Below are PBE results for 9 crystals of space group P-6m2. The calculations were run in CP2K 2026.2 and give the density, maximum zone-centre phonon frequency without LO shift, formation energy and minimum optical phonon frequency of each crystal.

| crystal | density (g/cm³) | max. phonon at Γ, no LO shift (cm⁻¹) | formation energy (eV/atom) | min. optical phonon at Γ (cm⁻¹) |
|---|---|---|---|---|
| Tl3I2Br | 6.05 | 90.0 | −0.85 | 19.10 |
| BaSrZr2Se6 | 5.06 | 284.9 | −1.57 | −66.55 |
| PtRu5 | 13.73 | 258.4 | 0.01 | 70.18 |
| W2MoN3 | 13.64 | 488.9 | −0.28 | 80.38 |
| NiCuSn2 | 7.94 | 217.4 | −0.06 | 71.64 |
| Y4As2Se3 | 4.90 | 236.4 | −1.46 | −28.25 |
| Au2SnBi | 11.76 | 145.7 | −0.10 | 53.83 |
| CuAgSn2 | 7.67 | 198.7 | 0.06 | 53.41 |
| InCuSn2 | 6.88 | 152.9 | 0.09 | 42.40 |

The density of PtRu5 is the highest in this set, at 13.73 g/cm³. At the other end, Y4As2Se3 has a density of 4.90 g/cm³. In this table, density and minimum optical phonon frequency mostly rise together. A few crystals may depart from this. An example against the trend is BaSrZr2Se6. Its density of 5.06 g/cm³ exceeds the 4.90 g/cm³ of Y4As2Se3. Its minimum optical phonon frequency of −66.55 cm⁻¹ is nonetheless lower than that of Y4As2Se3, which is −28.25 cm⁻¹. A negative entry among the phonon frequencies marks an imaginary mode. Such a mode means that this form of the structure is not stable.